The formation energy and lattice parameter a of crystals of space group F-43m that contain iridium from calculation

We start with 7 crystals of space group F-43m that contain iridium. Their formation energy and lattice parameter a were calculated with LDA in Quantum ESPRESSO 7.5, and the table shows the results.

| crystal | formation energy (eV/atom) | a (Å) |
|---|---|---|
| TiAlIrRu | -0.98 | 5.992 |
| TiAlCuIr | -0.66 | 5.985 |
| TiAlAgIr | -0.52 | 6.160 |
| ZrAlIr4 | -0.37 | 7.240 |
| ZrZnIr4 | -0.27 | 7.226 |
| ZrGaIr4 | -0.25 | 7.249 |
| ZrAgIr4 | -0.21 | 7.255 |

As a rule, though not without exceptions, the crystals whose formation energy is higher also have a larger lattice parameter a. One exception is worth pointing out: TiAlCuIr has a higher formation energy than TiAlIrRu (-0.66 eV/atom against -0.98 eV/atom), but its lattice parameter a is smaller, 5.985 Å compared with 5.992 Å.